For 9 crystals of three elements we calculated the band gaps with PBE in Quantum ESPRESSO, and the results are gathered in the table below. These calculations start from structures that had already been relaxed with PBEsol. Note on the columns: the mean atomic mass follows from the formula alone and does not depend on the calculations.

| crystal | structure | mean atomic mass (u) | band gap (eV) |
|---|---|---|---|
| Ga3InN4 | P-4m2 | 47.5 | 0.9 |
| Si3GeSn2 | I-4m2 | 65.7 | 0.3 |
| Zr3Mo2N5 | R-3m | 53.6 | 0.0 |
| VCo4Ru5 | P4/mmm | 79.2 | 0.0 |
| Cd2PbS3 | Cc | 88.0 | 1.9 |
| LiCoO2 | R-3m | 24.5 | 1.0 |
| Ta3PtSi4 | Pm | 106.3 | 0.0 |
| HfCrN2 | P4/mmm | 64.6 | 0.0 |
| Tl4Br3Cl | Pm-3m | 136.6 | 1.8 |

We could not find any clear connection between the band gap and the mean atomic mass in these crystals.